# Computed values of volumes per atom: crystals of two elements

Calculations with PBE in SIESTA 5.4.2 gave the volumes per atom shown here for 15 crystals of two elements. The mean atomic mass is not a calculated result. It follows from the chemical formula.

| crystal | structure | volume per atom (Å³) | mean atomic mass (u) |
|---|---|---|---|
| CdSe | wurtzite | 30.10 | 96 |
| SnSe | Pnma | 28.14 | 99 |
| PbS | Cmcm | 27.44 | 120 |
| GaAs | wurtzite | 24.74 | 72 |
| PtSn2 | fluorite | 23.77 | 144 |
| PbO | P4/nmm | 22.23 | 112 |
| TiAu2 | CdI2 type | 17.81 | 147 |
| InRh | CsCl type | 17.06 | 109 |
| SiO2 | R32 | 16.26 | 20 |
| NiS | NiAs type | 14.30 | 45 |
| CuO | P4/nmm | 12.82 | 40 |
| VO2 | I4/m | 12.48 | 28 |
| MnO2 | C2/m | 11.56 | 29 |
| Cu2O | Pn-3m | 11.21 | 48 |
| SiC | wurtzite | 10.75 | 20 |

Crystals with a larger volume per atom tend to have a higher mean atomic mass. The tendency does not hold in every case. Compare CdSe and TiAu2: the former has the larger volume per atom (30.10 Å³ against 17.81 Å³), but its mean atomic mass is lower (96 u against 147 u).